The following table gives the calculated density of states near the Fermi level and Fermi velocity of 6 crystals of three elements. The calculations were carried out with PBE in VASP. Relaxation of the crystal structures had been carried out with PBEsol before the present calculations were made.

```
crystal  structure  DOS within 0.2 eV of the Fermi level (states/eV per atom)  mean Fermi velocity (×10⁵ m/s)
FeNiTe2      P-3m1                                                       0.94                             3.0
Al2CuAg       Pmm2                                                       0.24                             8.6
RuPbAs2        R3m                                                       0.81                             3.9
WMoN2        P-6m2                                                       0.52                             6.3
ZnCu2Hg       Pmmm                                                       0.24                            11.9
MnCrC2        Amm2                                                       0.47                             3.6
```

The density of states near the Fermi level tends to be lower where the Fermi velocity is higher. Comparison of RuPbAs2 with MnCrC2 shows a departure from this pattern. The Fermi velocity of RuPbAs2 is higher (3.9 ×10⁵ m/s compared with 3.6 ×10⁵ m/s), whereas its density of states near the Fermi level is higher (0.81 states/eV per atom compared with 0.47 states/eV per atom).